Data for crystals that contain selenium: calculated band gap, density and volume per atom

We calculated the band gap, density and volume per atom of 11 crystals that contain selenium with r2SCAN. The calculations were run in VASP, and the results are collected in the table below. The mean atomic mass listed here follows from the formula alone and is not an output of the calculations.

```
crystal      structure  band gap (eV)  mean atomic mass (u)  density (g/cm³)  volume per atom (Å³)
HgPbSeS           Pmm2            0.5                   130              6.6                 32.56
Ba2TeSe         P4/mmm            2.1                   120              4.9                 40.52
Sb8TeSe3          P3m1            0.0                   112              6.2                 29.81
Cd5Hg3Se4S4        R3m            0.2                   100              6.1                 27.42
CdAgAuSiSe4        I-4            0.4                    95              6.2                 25.51
RuSe2             Pa-3            0.5                    86              8.1                 17.74
Cu3AsSe4          Amm2            0.0                    73              5.6                 21.68
Zn4Se3S           Amm2            1.9                    66              5.0                 21.90
Be3HgSe2S2        Pmm2            1.8                    56              5.1                 18.35
Be2TeSe          P-4m2            2.3                    56              4.7                 19.91
Mg4TeSe2S           Cm            2.6                    52              3.2                 26.88
```

The band gap and the density tend to run in opposite directions here. Where the band gap is larger, the density is mostly lower. HgPbSeS and Cu3AsSe4 show an exception. The band gap is larger for HgPbSeS (0.5 eV, against 0.0 eV for Cu3AsSe4), yet the density of HgPbSeS is higher: 6.6 g/cm³ against 5.6 g/cm³. Comparing RuSe2 with Sb8TeSe3 gives one more exception: RuSe2 has a larger band gap, 0.5 eV against 0.0 eV, yet a higher density, 8.1 g/cm³ against 6.2 g/cm³. The density ranges from 3.2 g/cm³ for Mg4TeSe2S to 8.1 g/cm³ for RuSe2.